Using the unnamed code at the r2SCAN level, we computed the electronic permittivity and effective hole mass of 19 crystals that contain germanium. The table collects these results. These results do not establish that each crystal can be made. Some of the structures here exist only on paper.

| crystal | structure | electronic relative permittivity | hole mass (mₑ) |
|---|---|---|---|
| Zn2SiGeP4 | I-4 | 10.023 | 0.29 |
| Mg2Ge2As3P | C2 | 9.576 | 0.23 |
| MgCdGe2P4 | I-4 | 9.497 | 0.28 |
| MgGeAsP | I2_12_12_1 | 9.144 | 0.26 |
| Mg2GeSnAs2P2 | C2 | 9.040 | 0.28 |
| Mg2Ge2AsP3 | C2 | 8.763 | 0.28 |
| Mg2GeSnAsP3 | P1 | 8.651 | 0.31 |
| GeC | zinc blende | 7.546 | 0.33 |
| GeSe2 | I-42d | 6.522 | 0.50 |
| Ti2SiGeO8 | Immm | 5.263 | 1.68 |
| GeSn3S8 | C2 | 5.101 | 0.74 |
| HfTiGe2O8 | Immm | 4.847 | 1.74 |
| GePN3 | Amm2 | 4.463 | 0.85 |
| Mg2SiGeN4 | P2_1 | 4.352 | 1.61 |
| Ge2N2O | Cmc2_1 | 3.834 | 1.49 |
| Th2SiGeO8 | I-4m2 | 3.611 | 1.43 |
| SiGe2SnO8 | C2 | 2.759 | 3.16 |
| TiSi2GeO8 | C2 | 2.567 | 2.58 |
| Ti2SiGeO8 | C2 | 2.566 | 2.10 |

Compare the electronic permittivity with the effective hole mass: where the first is higher, the second is usually smaller. HfTiGe2O8 and Th2SiGeO8 go against this. The electronic permittivity is higher for HfTiGe2O8 (4.847) than for Th2SiGeO8 (3.611), whereas the effective hole mass of HfTiGe2O8, 1.74 mₑ, is larger than that of Th2SiGeO8, 1.43 mₑ. Another case that goes against the trend involves Zn2SiGeP4 and MgGeAsP. Although the electronic permittivity of Zn2SiGeP4 (10.023) is higher than that of MgGeAsP (9.144), the effective hole mass of Zn2SiGeP4 (0.29 mₑ) is larger than that of MgGeAsP (0.26 mₑ). The 8 crystals that contain phosphorus have a mean electronic permittivity of 8.645, the others one of 4.452. The electronic permittivity ranges from 2.566 for Ti2SiGeO8 (C2) to 10.023 for Zn2SiGeP4.